**Minimum direct gap, ionisation energy and surface energy for a set of films with (11-20) faces**

Below are 12 films with (11-20) faces with their minimum direct gap, ionisation energy and surface energy. Each value was calculated in GPAW with PBE.

\begin{tabular}{lrrrrr}
\hline
crystal & crystal structure & film & minimum direct gap (eV) & ionisation energy (eV) & surface energy (J/m²) \\
\hline
K4BeAsP(11-20) & R3m & 8.5 Å & 0.22 & 2.719 & 0.325 \\
InCuO2(11-20) & P6\_3/mmc & 8.4 Å & 0.22 & 4.609 & 0.815 \\
InCuSe2(11-20) & R3m & 8.3 Å & 0.26 & 4.814 & 0.259 \\
Cs2O(11-20) & R-3m & 10.6 Å & 0.57 & 2.109 & 0.154 \\
HfZnSb2(11-20) & R3m & 4.5 Å & 0.72 & 4.987 & 0.220 \\
InP(11-20) & wurtzite & 14.7 Å & 1.04 & 5.230 & 0.531 \\
GaInSb2(11-20) & R3m & 4.5 Å & 1.31 & 4.851 & 0.306 \\
CdTe(11-20) & wurtzite & 11.6 Å & 1.40 & 5.378 & 0.177 \\
Cs2PtI3Cl3(11-20) & R3m & 8.0 Å & 1.41 & 6.004 & 0.060 \\
ScInO3(11-20) & R3c & 10.9 Å & 1.94 & 6.614 & 1.356 \\
MgZnSe2(11-20) & R3m & 8.3 Å & 2.23 & 5.979 & 0.358 \\
Al2CO(11-20) & P-6m2 & 5.2 Å & 2.49 & 4.831 & 1.315 \\
\hline
\end{tabular}

As a rule of thumb, a larger minimum direct gap comes with a higher ionisation energy in this table. Some crystals do not follow it. The trend does not hold for Al2CO(11-20) and CdTe(11-20). Minimum direct gap: 2.49 eV for Al2CO(11-20), 1.40 eV for CdTe(11-20). Ionisation energy: 4.831 eV for Al2CO(11-20), 5.378 eV for CdTe(11-20). So Al2CO(11-20) has the larger minimum direct gap, but its ionisation energy is lower.